Calculated gap between filled and empty levels and maximum atomic spin moment across point defects in crystals that contain oxygen

Here are 6 point defects in crystals that contain oxygen with their gap between filled and empty levels and maximum atomic spin moment. None of these numbers were measured. They come from LDA calculations run in SIESTA. The structures themselves were not relaxed here. That was done before, with PBEsol.

| crystal | crystal structure | defect | gap between filled and empty levels (eV) | max. spin moment of an atom (μB) |
|---|---|---|---|---|
| Si2GeO6 | C2 | 16.7% N | 0.345 | 0.82 |
| Ga2CdO4 | spinel | Cd vacancy, cell of 27 atoms | 0.000 | 0.43 |
| ZnSnO3 | R32 | Bi-doped, cell of 40 atoms | 0.000 | 0.15 |
| PbTiO3 | P4mm | 12.5% Ga | 0.305 | 0.50 |
| CdSi2SnO7 | C2 | Bi-doped, cell of 33 atoms | 0.000 | 0.24 |
| CaSiO3 | P-1 | B-doped, cell of 30 atoms | 0.255 | 0.47 |

As a rule, the maximum atomic spin moment goes up with the gap between filled and empty levels. It is a tendency, not a law.